This table holds calculated volume per atom, formation energy and density of 12 crystals of space group Amm2. Method: r2SCAN, program: VASP 6.6.1. The atomic mass column is taken from the chemical formula alone.

| crystal | volume per atom (Å³) | formation energy (eV/atom) | mean atomic mass (u) | density (g/cm³) |
|---|---|---|---|---|
| V3B2C | 9.8 | −0.357 | 31.08 | 5.3 |
| TiVSi4 | 13.5 | −0.397 | 35.19 | 4.3 |
| K2TaNbO6 | 12.9 | −2.889 | 44.80 | 5.8 |
| Mg6AgSb | 21.8 | −0.086 | 46.93 | 3.6 |
| Nb6B3C | 12.4 | −0.624 | 60.19 | 8.0 |
| Ti4NbW2MoSi8 | 14.8 | −0.328 | 60.79 | 6.8 |
| Mg2CdHgSeS3 | 25.0 | −1.037 | 67.10 | 4.5 |
| GeSn4C3 | 19.0 | 0.771 | 72.94 | 6.4 |
| Ta2Nb2WMoP6 | 15.4 | −0.886 | 84.45 | 9.1 |
| Ga3InSb2As2 | 27.3 | −0.282 | 89.67 | 5.5 |
| In2Cu3Bi | 19.7 | 0.173 | 104.88 | 8.9 |
| AgAu2Sb | 19.8 | 0.051 | 155.89 | 13.1 |

Where the volume per atom is larger, the mean atomic mass is usually higher too. An exception: Mg6AgSb has a larger volume per atom than Ta2Nb2WMoP6 (21.8 Å³ against 15.4 Å³), while its mean atomic mass is lower (46.93 u against 84.45 u). Of all crystals here, Ga3InSb2As2 has the largest volume per atom and V3B2C the smallest. In2Cu3Bi and AgAu2Sb have nearly the same volume per atom, 19.7 Å³ and 19.8 Å³, but their mean atomic mass differs clearly: 104.88 u against 155.89 u. Split by whether they contain antimony, the crystals give mean volume per atom values of 23.0 Å³ (3 crystals) and 15.8 Å³ (the rest).